### The surface energy, mean nearest-neighbour distance and density of states near the Fermi level of films that contain lanthanum

For 12 films that contain lanthanum, the table gives the surface energy, mean nearest-neighbour distance and density of states near the Fermi level. The values come from calculations with PBE, carried out in the unnamed code.

```
crystal           crystal structure    film  surface energy (J/m²)  mean nearest-neighbour distance (Å)  DOS within 0.2 eV of the Fermi level (states/eV per atom)
LaIrSi3(100)                   I4mm   6.4 Å                   1.22                                2.536                                                        0.4
LaZnNiSi(100)                  Cmmm  10.4 Å                   1.08                                2.551                                                        0.6
La4BiSb(100)                   I4mm   7.0 Å                   0.77                                3.324                                                        1.6
La3In(111)               Cu3Au type  14.7 Å                   0.74                                3.464                                                        1.4
LaC2(110)                    I4/mmm  14.0 Å                   0.54                                1.744                                                        0.3
LaY(11-20)                      R3m   5.5 Å                   0.92                                3.481                                                        2.1
La2AlGa3Ni2(100)               Cmmm  10.6 Å                   1.23                                2.608                                                        1.0
LaIrGe3(100)                   I4mm   6.7 Å                   0.96                                2.595                                                        0.4
LaNi2SiSn(100)                 I4mm   8.5 Å                   1.14                                2.436                                                        0.7
LaAs(110)                 rock salt   6.6 Å                   1.17                                3.039                                                        0.6
LaMg(110)                 CsCl type  14.0 Å                   0.80                                3.390                                                        1.1
LaInPt(10-10)                 P-62m   6.7 Å                   1.03                                2.892                                                        0.9
```

As a rule, a larger mean nearest-neighbour distance goes with a higher density of states near the Fermi level, though the rule need not hold for every pair. LaIrGe3(100) and LaNi2SiSn(100) form an exception. The mean nearest-neighbour distance of LaIrGe3(100) (2.595 Å) is larger than that of LaNi2SiSn(100) (2.436 Å). Even so, the density of states near the Fermi level of LaIrGe3(100) (0.4 states/eV per atom) is lower than that of LaNi2SiSn(100) (0.7 states/eV per atom).